# Calculated minimum direct gap, volume per atom and density of crystals that contain phosphorus

For 12 crystals that contain phosphorus, we collect here the minimum direct gap, volume per atom and density as obtained from PBEsol calculations carried out in ABINIT.

\begin{tabular}{lrrrr}
\hline
crystal & structure & minimum direct gap (eV) & volume per atom (Å³) & density (g/cm³) \\
\hline
Al2InSbP2 & Imm2 & 0.2 & 24.46 & 4.0 \\
Al2InAsP2 & Imm2 & 1.1 & 22.71 & 3.7 \\
Ga2InP3 & P3m1 & 0.9 & 21.86 & 4.4 \\
AlGa2InP4 & Amm2 & 1.3 & 21.50 & 3.9 \\
Ga3InP4 & P-4m2 & 1.3 & 21.37 & 4.4 \\
AlGa3P4 & P-4m2 & 1.5 & 20.25 & 3.7 \\
AlGa3P4 & I-42m & 1.5 & 20.25 & 3.7 \\
AlGa2P3 & P3m1 & 1.9 & 20.24 & 3.5 \\
SrZn2P2 & P-3m1 & 0.9 & 19.86 & 4.7 \\
Ga2BP3 & P3m1 & 0.9 & 17.18 & 3.9 \\
B4Sb2AsP & P3m1 & 0.6 & 15.13 & 5.4 \\
KPH2SO3 & Cm & 4.7 & 14.17 & 2.2 \\
\hline
\end{tabular}

The highest density in the table belongs to B4Sb2AsP (5.4 g/cm³), and the lowest to KPH2SO3 (2.2 g/cm³). The density and the minimum direct gap broadly move in opposite directions: where the density is higher, the minimum direct gap is usually smaller. Not every pair follows this pattern. Although Ga3InP4 has a higher density than Ga2BP3, 4.4 g/cm³ versus 3.9 g/cm³, its minimum direct gap of 1.3 eV is larger than that of Ga2BP3, which is 0.9 eV.